For 9 crystals that contain iridium, the formation energy, volume per atom and density of states near the Fermi level given here were calculated with r2SCAN+SOC, using the unnamed code. The mean atomic mass is taken from the formula of each crystal, not from the calculations.

| crystal | structure | formation energy (eV/atom) | mean atomic mass (u) | volume per atom (Å³) | DOS within 0.2 eV of the Fermi level (states/eV per atom) |
|---|---|---|---|---|---|
| TaIr3 | Cu3Au type | -0.74 | 189.40 | 14.805 | 0.318 |
| Al5Ir | Pmmm | -0.33 | 54.52 | 14.892 | 0.361 |
| IrRuSiGe | P4mm | -0.26 | 98.50 | 13.492 | 0.426 |
| LaIrGe | I4_1md | -0.93 | 134.59 | 22.680 | 0.469 |
| V5Ir | Cmmm | -0.36 | 74.49 | 13.234 | 0.725 |
| IrRuWMo | Pmmm | -0.13 | 143.27 | 14.727 | 0.739 |
| RhIrW6 | Pm-3 | 0.05 | 174.77 | 15.487 | 0.953 |
| YIr5 | P6/mmm | -0.32 | 175.00 | 17.215 | 1.135 |
| RhIrMo6 | Pm-3 | -0.05 | 108.85 | 15.273 | 1.164 |

At 1.164 states/eV per atom, the density of states near the Fermi level of RhIrMo6 is the highest listed here. The lowest value, 0.318 states/eV per atom, is that of TaIr3. Where the density of states near the Fermi level is higher, the formation energy is mostly higher as well. For LaIrGe (density of states near the Fermi level 0.469 states/eV per atom, formation energy -0.93 eV/atom) and Al5Ir (density of states near the Fermi level 0.361 states/eV per atom, formation energy -0.33 eV/atom), the tendency fails: the higher density of states near the Fermi level belongs to LaIrGe, yet its formation energy is lower.